Calculated defect formation energy, outward shift of the neighbours and maximum shift of a host atom for tungsten vacancies in crystals that contain nitrogen

The table lists defect formation energy, outward shift of the neighbours and maximum shift of a host atom for 15 tungsten vacancies in crystals that contain nitrogen. All values were calculated with PET-MAD-S 1.6 in UPET.

| crystal | crystal structure | defect | defect formation energy (eV) | mean outward shift of neighbours (Å) | max. shift of a host atom (Å) |
|---|---|---|---|---|---|
| WN | WC type | W vacancy, cell of 35 atoms | -3.34 | 0.08 | 0.12 |
| TaW3N4 | Amm2 | W vacancy (site 1 of 3), cell of 23 atoms | -2.92 | 0.09 | 0.12 |
| TaWN2 | P-6m2 | W vacancy, cell of 35 atoms | -2.65 | 0.09 | 0.13 |
| TaW2N3 | P-6m2 | W vacancy, cell of 23 atoms | -2.55 | 0.07 | 0.11 |
| W3MoN4 | Cm | W vacancy (site 3 of 3), cell of 23 atoms | -2.47 | 0.09 | 0.11 |
| VW2N3 | Amm2 | W vacancy (site 1 of 2), cell of 29 atoms | -2.41 | 0.08 | 0.09 |
| W2MoN3 | R32 | W vacancy, cell of 23 atoms | -2.33 | 0.08 | 0.09 |
| W3Mo2N5 | Cm | W vacancy (site 3 of 3), cell of 29 atoms | -2.30 | 0.08 | 0.15 |
| WMo3N4 | P-3m1 | W vacancy, cell of 31 atoms | -1.21 | 0.02 | 0.08 |
| TaW2CN2 | P3m1 | W vacancy (next to 6 N), cell of 23 atoms | -0.99 | 0.10 | 0.11 |
| WMoN2 | P6_3/mmc | W vacancy, cell of 31 atoms | -0.70 | 0.05 | 0.18 |
| TiWN2 | P-3m1 | W vacancy, cell of 35 atoms | -0.09 | 0.02 | 0.23 |
| NbW2CN2 | P-6m2 | W vacancy, cell of 23 atoms | 1.06 | 0.08 | 0.10 |
| HfWN2 | P-6 | W vacancy (6-fold site), cell of 35 atoms | 1.60 | 0.10 | 0.11 |
| TiTaWN3 | P-6 | W vacancy, cell of 35 atoms | 2.05 | 0.09 | 0.09 |

Knowing the maximum shift of a host atom of a crystal here does not help to guess its defect formation energy.